Calculated gap between filled and empty levels and maximum atomic spin moment of point defects in crystals that contain caesium

Calculated gap between filled and empty levels and maximum atomic spin moment are given below for 6 point defects in crystals that contain caesium. All values were obtained with PBEsol using SIESTA 5.4.2. Before these calculations, the structures had been relaxed using r2SCAN.

| crystal | crystal structure | defect | gap between filled and empty levels (eV) | max. spin moment of an atom (μB) |
|---|---|---|---|---|
| Cs2SiF6 | Fm-3m | Cs vacancy, cell of 35 atoms | 0.00 | 0.0 |
| Cs2SnSe3 | C2/m | 8.33% Sr | 0.08 | 0.2 |
| CsGaS2 | C2/c | Ga vacancy, cell of 31 atoms | 0.35 | 0.5 |
| Cs2ZrI6 | Fm-3m | Ta-doped, cell of 36 atoms | 0.00 | 0.8 |
| CsRbNi2Cl6 | P-6m2 | F interstitial, cell of 31 atoms | 0.07 | 1.4 |
| Cs2MnTe2 | C2/c | Ag-doped, cell of 30 atoms | 0.00 | 4.3 |

No clear trend links the gap between filled and empty levels to the maximum atomic spin moment among these crystals.